Effective electron mass and band gap across crystals of space group Pm

Take 12 crystals of space group Pm. Their effective electron mass and band gap, as listed below, were obtained from AM05 calculations in SIESTA.

```
crystal,electron mass (mₑ),band gap (eV)
MgZn5Cd2O8,0.1,0.6
ZnBe3SeO3,0.4,0.7
Mg2Zn5CdO8,0.2,0.9
Mg2Zn2Te2SeS,0.2,1.3
HfSiGe3SnN8,0.3,1.4
Mg3Zn5O8,0.2,1.4
ZnBe3SO3,0.4,1.7
Hf2SiGe3N8,0.3,1.9
Cs3TlPb4Br12,0.6,2.8
Na2PNO6,1.0,2.9
Cs2GeSnCl6,3.0,3.2
CsRbP2H4O8,0.5,5.3
```

Now compare the effective electron mass with the band gap. Crystals whose effective electron mass is larger mostly have a larger band gap too. This is a tendency, not a strict rule. ZnBe3SeO3 and Mg3Zn5O8 break the pattern. The effective electron mass of ZnBe3SeO3 is larger: 0.4 mₑ against 0.2 mₑ. But its band gap is smaller: 0.7 eV against 1.4 eV. Now split the table. 3 crystals contain caesium. Their mean effective electron mass is 1.4 mₑ. The others average 0.3 mₑ.